This table gives calculated band gap, effective hole mass, density and effective electron mass for 8 crystals that contain tin. The method is AM05, and the program is VASP.

```
crystal    structure  band gap (eV)  hole mass (mₑ)  density (g/cm³)  electron mass (mₑ)
Si2GeSnO8       Pmmm           2.27            1.36             5.54               0.301
ZrSn3S8         R-3m           0.64            0.92             4.14               0.456
ZrHfSn2O6        R3m           2.74            0.90             6.99               0.406
HfSnC2         P-4m2           0.55            0.56             8.37               0.301
HfSnO4          Pmma           2.94            3.84             4.93               0.830
SnO2          rutile           0.92            1.40             6.81               0.184
Si10GeSn          Cm           0.38            0.20             3.06               0.264
Be2SiSnN4       Ama2           2.23            0.66             4.74               0.360
```

The band gap and the effective hole mass tend to rise together: a larger band gap usually comes with a larger effective hole mass. The tendency does not hold for ZrHfSn2O6 and SnO2. The band gap of ZrHfSn2O6 is larger (2.74 eV against 0.92 eV), but its effective hole mass is smaller (0.90 mₑ against 1.40 mₑ). The 4 crystals that contain oxygen have a mean effective hole mass of 1.88 mₑ, the others one of 0.59 mₑ.